## Results for crystals of two elements: Debye temperature and elastic constant C44

Using optB86b-vdW in VASP, we computed the Debye temperature and elastic constant C44 of 19 crystals of two elements. The table summarizes these results. The mean atomic mass is not a computed result. It follows directly from the chemical formula.

| crystal | structure | elastic Debye temperature (K) | mean atomic mass (u) | C44 (GPa) |
|---|---|---|---|---|
| LiZn | Fd-3m | 345.2 | 36.16 | 47.60 |
| NiSi2 | fluorite | 443.2 | 38.29 | 67.77 |
| NbIr | P4/mmm | 366.5 | 142.56 | 141.93 |
| ZnO | wurtzite | 388.4 | 40.69 | 35.03 |
| Rh2As | antifluorite | 364.2 | 93.58 | 53.10 |
| TaC | zinc blende | 366.7 | 96.48 | 84.47 |
| PtSn2 | fluorite | 179.8 | 144.17 | 20.02 |
| ScSi3 | Cu3Au type | 471.8 | 32.30 | 57.87 |
| FePt3 | Cu3Au type | 292.3 | 160.27 | 103.99 |
| AlIr7 | Fm-3m | 427.8 | 171.57 | 242.06 |
| CaPd | CsCl type | 238.3 | 73.25 | 29.99 |
| MnCo | CsCl type | 531.4 | 56.94 | 134.04 |
| InN | zinc blende | 361.0 | 64.41 | 76.21 |
| NiCu2 | fluorite | 142.9 | 61.93 | 12.86 |
| YBi | rock salt | 212.3 | 148.94 | 19.73 |
| ScIr3 | Cu3Au type | 361.6 | 155.40 | 179.69 |
| ScIn3 | Cu3Au type | 217.2 | 97.35 | 23.41 |
| AlCo | CsCl type | 624.8 | 42.96 | 145.17 |
| AlPt7 | Fm-3m | 258.3 | 174.07 | 81.26 |

At 242.06 GPa, AlIr7 shows the highest elastic constant C44 of the set. NiCu2 shows the lowest, with 12.86 GPa. In most cases, the crystals with a higher Debye temperature also have a higher elastic constant C44. ZnO and FePt3 run against this trend. ZnO has the higher Debye temperature (388.4 K against 292.3 K). Yet its elastic constant C44 is lower (35.03 GPa against 103.99 GPa). The comparison of ScSi3 with ScIr3 gives another counterexample. For ScSi3, the Debye temperature is 471.8 K, and for ScIr3, it is 361.6 K. Despite the higher Debye temperature, ScSi3 has an elastic constant C44 of 57.87 GPa, which is lower than the 179.69 GPa of ScIr3. The Debye temperature barely separates InN (361.0 K) from ScIr3 (361.6 K). The elastic constant C44 does, with 76.21 GPa against 179.69 GPa. The mean elastic constant C44 is 187.89 GPa over the 3 crystals that contain iridium. It is 62.03 GPa over the remaining crystals.